Below are 10 crystals of space group P-3m1 with their shear modulus, Poisson's ratio, Debye temperature and volume per atom. We computed them with PET-OMat-S, using UPET 0.3.1.

| crystal | shear modulus (GPa) | Poisson's ratio | elastic Debye temperature (K) | volume per atom (Å³) |
|---|---|---|---|---|
| TaNbN2 | 185 | 0.2540 | 598.8 | 11.018 |
| NbMnSb2 | 50 | 0.2573 | 306.2 | 20.957 |
| HfTaNbC3 | 179 | 0.2294 | 573.9 | 11.683 |
| TiCrAlC | 109 | 0.1947 | 688.1 | 12.538 |
| Ti2TaC2N | 166 | 0.2413 | 672.3 | 10.385 |
| NaLi2LaP2 | 41 | 0.1752 | 423.9 | 19.220 |
| FeMo2 | 63 | 0.3614 | 355.7 | 14.412 |
| Lu2YCd3 | 29 | 0.2856 | 209.1 | 25.305 |
| AuSn2Sb | 7 | 0.4191 | 99.2 | 27.602 |
| ZnNiSn2 | 31 | 0.3172 | 248.9 | 19.718 |

Where the shear modulus is higher, the volume per atom is usually smaller. Compare TaNbN2 and Ti2TaC2N. TaNbN2 has a higher shear modulus (185 GPa, against 166 GPa for Ti2TaC2N), but a larger volume per atom (11.018 Å³, against 10.385 Å³). The largest volume per atom is found for AuSn2Sb (27.602 Å³), the smallest volume per atom for Ti2TaC2N (10.385 Å³). For the 3 crystals that contain tantalum, the volume per atom averages 11.029 Å³. The remaining crystals average 19.965 Å³.